Crystals that contain tungsten compared by mean nearest-neighbour distance and density

Using the unnamed code at the r2SCAN level, we computed the mean nearest-neighbour distance and density of 12 crystals that contain tungsten. The table collects these results. Unlike the other values, the mean atomic mass needs no calculation beyond the formula.

| crystal | structure | mean atomic mass (u) | mean nearest-neighbour distance (Å) | density (g/cm³) |
|---|---|---|---|---|
| TiWO5 | Pmn2_1 | 44.5 | 1.7955 | 5.6 |
| TiWO4 | Pmn2_1 | 49.3 | 1.9374 | 7.6 |
| Rh2WO6 | P4_2/mnm | 54.0 | 1.9390 | 8.3 |
| CsScW2O8 | P-3m1 | 56.1 | 1.9205 | 4.7 |
| Cr2WP3 | P-6m2 | 63.5 | 2.3412 | 8.1 |
| W3Mo5N8 | Pmm2 | 71.5 | 2.1528 | 11.8 |
| W3MoSi8 | Cmmm | 72.7 | 2.5862 | 9.0 |
| WPbO4 | I4_1/a | 75.8 | 1.9248 | 8.4 |
| Zr2NbW3N6 | P3m1 | 75.9 | 2.1783 | 11.7 |
| HfW2C3 | P-3m1 | 97.0 | 2.2052 | 14.7 |
| RuW | Imma | 142.5 | 2.7365 | 16.0 |
| W5Mo4 | P-3m1 | 144.8 | 2.7295 | 15.2 |

The mean nearest-neighbour distance is largest for RuW, at 2.7365 Å, and smallest for TiWO5, at 1.7955 Å. In most cases, the crystal with the larger mean nearest-neighbour distance also has the higher density. A counterexample is found in Cr2WP3 and W3Mo5N8: 2.3412 Å against 2.1528 Å in mean nearest-neighbour distance, so Cr2WP3 has the larger mean nearest-neighbour distance, but 8.1 g/cm³ against 11.8 g/cm³ in density, so its density is lower. One more exception: the mean nearest-neighbour distance is larger for W3MoSi8 (2.5862 Å) than for HfW2C3 (2.2052 Å), but the density of W3MoSi8, 9.0 g/cm³, is lower than the 14.7 g/cm³ found for HfW2C3.